Calculated density, volume per atom and degree of spin polarisation near the Fermi level of crystals that contain oxygen

The table below gives the density, volume per atom and degree of spin polarisation near the Fermi level of 7 crystals that contain oxygen, which I calculated with LDA in SIESTA. I did not calculate the mean atomic mass. It follows from the chemical formula.

| crystal | structure | density (g/cm³) | mean atomic mass (u) | volume per atom (Å³) | degree of spin polarisation (%) |
|---|---|---|---|---|---|
| RuBiO3 | cubic perovskite | 9.9 | 71.61 | 12.00 | 25.3 |
| CrPbO3 | cubic perovskite | 9.3 | 61.44 | 10.96 | 74.8 |
| InFeO3 | R-3c | 7.4 | 43.73 | 9.85 | 44.8 |
| FeO | rock salt | 6.4 | 35.92 | 9.26 | 71.9 |
| InCuSn2O6 | Pmm2 | 6.2 | 51.18 | 13.74 | 64.1 |
| NbCrO4 | Cmmm | 5.6 | 34.82 | 10.36 | 69.7 |
| Mg3NiO4 | Pm-3m | 4.6 | 24.45 | 8.85 | 0.9 |

I find the largest value of degree of spin polarisation near the Fermi level for CrPbO3, 74.8 %, and the smallest for Mg3NiO4, 0.9 %. The degree of spin polarisation near the Fermi level and the density do not follow each other in any clear way here.